UPET was used with PET-OMat-S to calculate formation energy and density. The calculations cover 18 crystals that contain tin. The table below gives the results.

<table>
<tr><th>crystal</th><th>structure</th><th>formation energy (eV/atom)</th><th>density (g/cm³)</th></tr>
<tr><td>ScRe5Sn2C2</td><td>I4/mmm</td><td>0.250</td><td>13.856</td></tr>
<tr><td>VRh2Sn</td><td>I4/mmm</td><td>-0.396</td><td>10.101</td></tr>
<tr><td>Ni2CuSn</td><td>P3m1</td><td>-0.107</td><td>9.304</td></tr>
<tr><td>NiCu3Ag2Sn2</td><td>Pm</td><td>0.023</td><td>9.222</td></tr>
<tr><td>Cd7Sn</td><td>P4/mmm</td><td>0.023</td><td>7.906</td></tr>
<tr><td>Cr6GeSn</td><td>P-3m1</td><td>0.179</td><td>7.874</td></tr>
<tr><td>CuSn2</td><td>I4/mmm</td><td>0.090</td><td>7.547</td></tr>
<tr><td>Zr10Sn7</td><td>P-31m</td><td>-0.593</td><td>7.453</td></tr>
<tr><td>AgSn2</td><td>fluorite</td><td>0.028</td><td>7.318</td></tr>
<tr><td>Sn2Pb4Te4SeS</td><td>Cm</td><td>-0.399</td><td>7.149</td></tr>
<tr><td>TaSnS2</td><td>P6_3/mmc</td><td>-0.865</td><td>7.039</td></tr>
<tr><td>GeSn3Pb4</td><td>Cm</td><td>0.185</td><td>6.818</td></tr>
<tr><td>HfSiGe3SnN8</td><td>Pm</td><td>-0.368</td><td>5.692</td></tr>
<tr><td>BaCoSnTe4</td><td>I-4</td><td>-0.431</td><td>5.449</td></tr>
<tr><td>CaSn2Sb2</td><td>P-3m1</td><td>-0.256</td><td>5.384</td></tr>
<tr><td>SiSn</td><td>I2_12_12_1</td><td>0.137</td><td>4.423</td></tr>
<tr><td>MgSnAs2</td><td>I-42d</td><td>-0.304</td><td>4.247</td></tr>
<tr><td>Al8Sn3C3</td><td>C2/m</td><td>0.220</td><td>4.012</td></tr>
</table>

Knowing the formation energy of a crystal in this table says little about its density. The density is highest for ScRe5Sn2C2 (13.856 g/cm³) and lowest for Al8Sn3C3 (4.012 g/cm³).